Crystals of space group Cm that contain arsenic: calculated mean nearest-neighbour distance and bulk modulus

The values in the table were obtained from PBEsol calculations in the unnamed plane-wave code and cover the mean nearest-neighbour distance and bulk modulus of 20 crystals of space group Cm that contain arsenic. The results did not tell us which of these crystals can actually be made, and some of them have so far existed only on paper.

```
crystal        mean nearest-neighbour distance (Å)  bulk modulus (GPa)
B6AsN5                                      1.6038               295.7
Al2B4Sb2AsP3                                2.1171               104.5
Al2B4Sb2As3P                                2.1650                98.5
Al3Ga3AsP5                                  2.3666                83.5
Al3AsP2                                     2.3806                81.8
Ga4AsP3                                     2.3622                80.9
Al3Ga5As4P4                                 2.3832                77.8
AlGa4InAs2P4                                2.3865                76.4
Al4SbAsP2                                   2.4141                72.9
Al2BSb2As                                   2.2871                71.7
Ga4SbAsP2                                   2.3994                70.4
AlGa4InAs6                                  2.4608                67.1
Zn3Ga3SbAs2S3                               2.3842                67.1
AlIn5As2P4                                  2.4843                65.9
AlGaIn2As4                                  2.4961                62.7
AlGa2InSbAs3                                2.5006                59.5
Ga3InSb2AsP                                 2.4840                58.0
AlGa3Sb3As                                  2.5528                55.2
In4SbAs2P                                   2.6118                53.8
AlIn2BiAs2                                  2.5758                51.3
```

Of the crystals in the table, In4SbAs2P had the largest mean nearest-neighbour distance, at 2.6118 Å, and B6AsN5 the smallest mean nearest-neighbour distance, at 1.6038 Å. Crystals with a higher bulk modulus mostly had a smaller mean nearest-neighbour distance. Al3AsP2 did not follow this tendency. Its bulk modulus was higher than that of Al2BSb2As (81.8 GPa against 71.7 GPa), yet its mean nearest-neighbour distance was larger, at 2.3806 Å against 2.2871 Å.